## Poisson's ratio, volume per atom, elastic constant C11 and elastic constant C33 across crystals that contain platinum

The table below lists Poisson's ratio, volume per atom, elastic constant C11 and elastic constant C33 for 12 crystals that contain platinum. All values are calculated, using PET-OMat-S in UPET.

\begin{tabular}{lrrrrr}
\hline
crystal & structure & Poisson's ratio & volume per atom (Å³) & C11 (GPa) & C33 (GPa) \\
\hline
Al2Pt & I4/mmm & 0.350 & 15.32 & 166 & 330.72 \\
Fe4Pt & I4/mmm & 0.341 & 12.66 & 219 & 203.15 \\
NbPt2Mo5 & P-4m2 & 0.357 & 15.99 & 395 & 400.09 \\
FeNi3Pt4 & P-4m2 & 0.328 & 13.30 & 270 & 313.18 \\
TiPtRuSi2 & I-4m2 & 0.343 & 15.36 & 264 & 318.37 \\
TiPtRuW & P4mm & 0.369 & 15.61 & 258 & 229.33 \\
Ga2CuPt & P4/mmm & 0.430 & 14.75 & 123 & 198.99 \\
Ni2CuPt & P3m1 & 0.333 & 12.56 & 327 & 307.10 \\
ScIn3Pt2 & R3m & 0.379 & 22.50 & 126 & 116.75 \\
DyFePt4 & P-6m2 & 0.352 & 17.85 & 234 & 303.43 \\
AlNiPt & P3m1 & 0.345 & 13.66 & 244 & 333.98 \\
Ni2PdPt & R3m & 0.324 & 13.37 & 328 & 320.75 \\
\hline
\end{tabular}

Ni2PdPt has the lowest Poisson's ratio here, 0.324. At the other end is Ga2CuPt, with 0.430. Poisson's ratio and volume per atom tend to go together. Where the Poisson's ratio is higher, the volume per atom is usually larger too. Compare Ga2CuPt with DyFePt4. Ga2CuPt has a higher Poisson's ratio (0.430 against 0.352). Its volume per atom, though, is smaller: 14.75 Å³ against 17.85 Å³. Another case is Fe4Pt against Ni2PdPt. With 0.341 against 0.324, Fe4Pt has the higher Poisson's ratio. Even so, its volume per atom is smaller: 12.66 Å³ for Fe4Pt and 13.37 Å³ for Ni2PdPt. The mean Poisson's ratio is 0.333 for the 4 crystals that contain nickel. For all others it is 0.365.